# Calculated band gaps of crystals of three elements

I have now computed band gaps for 10 crystals of three elements with mBJ, running VASP, and the results are collected in the following table. Before these calculations, the structures had been relaxed with PBEsol. I list the mean atomic mass for reference. It comes from the chemical formula, not from the calculations.

| crystal | band gap (eV) | mean atomic mass (u) |
|---|---|---|
| RbLiF2 (C2/c) | 10.0 | 32.6 |
| MgGeO3 (R-3) | 5.9 | 29.0 |
| LaOF (R-3m) | 5.0 | 58.0 |
| KLiTe (P4/nmm) | 4.0 | 57.9 |
| TaVO5 (Cm) | 2.4 | 44.6 |
| NaInSe2 (R-3m) | 2.1 | 73.9 |
| TiSiC2 (P6_3mc) | 1.7 | 25.0 |
| AlTlSe2 (I4/mcm) | 1.0 | 97.3 |
| Os4Si3Ge (R3) | 0.5 | 114.7 |
| BiSbTe3 (Cc) | 0.1 | 142.7 |

I find the largest band gap for RbLiF2, at 10.0 eV, and the smallest band gap for BiSbTe3, at 0.1 eV. On the whole, a lower mean atomic mass is mostly found in the crystals whose band gap is larger. The trend fails for LaOF and TiSiC2. LaOF leads in band gap, 5.0 eV to 1.7 eV, and yet its mean atomic mass of 58.0 u is higher than the 25.0 u of TiSiC2.